### Minimum optical phonon frequency, maximum zone-centre phonon frequency without LO shift, volume per atom and density of crystals that contain zinc

This brief covers 8 crystals that contain zinc. Their minimum optical phonon frequency, maximum zone-centre phonon frequency without LO shift, volume per atom and density were calculated with SG4, run in VASP.

```
crystal     structure  min. optical phonon at Γ (cm⁻¹)  max. phonon at Γ, no LO shift (cm⁻¹)  volume per atom (Å³)  density (g/cm³)
ZnHg3Te4        P-43m                            16.74                                166.68                  32.8            7.459
Zn2GaAgTe4      I-42m                            37.78                                207.10                  28.8            5.907
Mg5ZnTe6        P-31m                            42.28                                295.30                  25.1            5.259
ZnCdSeS          Pmm2                            57.45                                270.12                  23.5            5.110
ZnCu2GeSe4      I-42m                            56.15                                263.56                  21.4            5.642
ZnS          wurtzite                            65.50                                336.42                  19.2            4.209
Sc2ZnGa        P4/mmm                            63.64                                282.57                  18.1            5.153
TiZnO3            R-3                           138.11                                686.04                  10.3            5.213
```

On the whole, the density falls as the minimum optical phonon frequency rises. For TiZnO3 and ZnCdSeS the order is different: TiZnO3 has the higher minimum optical phonon frequency (138.11 cm⁻¹ versus 57.45 cm⁻¹), while its density (5.213 g/cm³) is higher than that of ZnCdSeS (5.110 g/cm³). Values of density range from 4.209 g/cm³ for ZnS to 7.459 g/cm³ for ZnHg3Te4.